Calculated surface energy and density of states near the Fermi level of films with (111) faces that contain palladium

The table below lists the surface energy and density of states near the Fermi level of 8 films with (111) faces that contain palladium, as calculated with PBEsol in GPAW 26.7.0.

```
crystal,crystal structure,film,surface energy (J/m²),DOS within 0.2 eV of the Fermi level (states/eV per atom)
LaPd3(111),Cu3Au type,9.6 Å,1.32,0.344
TiPd3(111),Cu3Au type,6.7 Å,1.96,0.483
LuPd3(111),Cu3Au type,9.3 Å,1.69,0.586
FePd3(111),Cu3Au type,8.8 Å,1.74,0.846
MgPd3(111),Cu3Au type,4.5 Å,1.51,0.967
Fe3Pd(111),Cu3Au type,4.2 Å,2.19,1.312
AuPd3(111),Cu3Au type,6.8 Å,1.52,1.608
Pd(111),fcc,15.7 Å,1.66,2.160
```

Of the crystals listed, Pd(111) has the highest density of states near the Fermi level, 2.160 states/eV per atom, and LaPd3(111) has the lowest density of states near the Fermi level, 0.344 states/eV per atom. For the crystals listed here, the surface energy and the density of states near the Fermi level appear to be unrelated. The surface energy hardly distinguishes LuPd3(111) from Pd(111), at 1.69 J/m² and 1.66 J/m², whereas their densities of states near the Fermi level differ markedly, 0.586 states/eV per atom against 2.160 states/eV per atom.